Table of densities of states near the Fermi level for crystals of space group R-3m

Listed here are 13 crystals of space group R-3m with their densities of states near the Fermi level, as calculated with PBEsol in FLEUR MaX-R8.1. Before these calculations I relaxed the crystal structures with a different method, r2SCAN. The mean atomic mass in the table is not a result of the calculations. It follows directly from the formula.

```
crystal     mean atomic mass (u)  DOS within 0.2 eV of the Fermi level (states/eV per atom)
Nb2Co3Mo                    76.4                                                      1.186
TaMo                       138.4                                                      0.773
TiNbAl3Co3                  49.8                                                      0.641
NiAuO2                      71.9                                                      0.538
Rh3Pb2Se2                  125.9                                                      0.474
Si7Ge                       33.7                                                      0.441
Ti4NbN5                     35.4                                                      0.437
TaW6Mo                     172.5                                                      0.396
Zr4NbN5                     52.8                                                      0.333
Hf4NbN5                     87.7                                                      0.303
CuAg                        85.7                                                      0.291
CoPtO2                      71.5                                                      0.182
BaZrN2                      64.1                                                      0.169
```

Knowing the mean atomic mass of a crystal in this table tells little about its density of states near the Fermi level. A mean density of states near the Fermi level of 0.785 states/eV per atom for the 3 crystals that contain molybdenum stands against a mean of 0.381 states/eV per atom for all others. I find the highest density of states near the Fermi level for Nb2Co3Mo and the lowest for BaZrN2, at 1.186 states/eV per atom and 0.169 states/eV per atom respectively.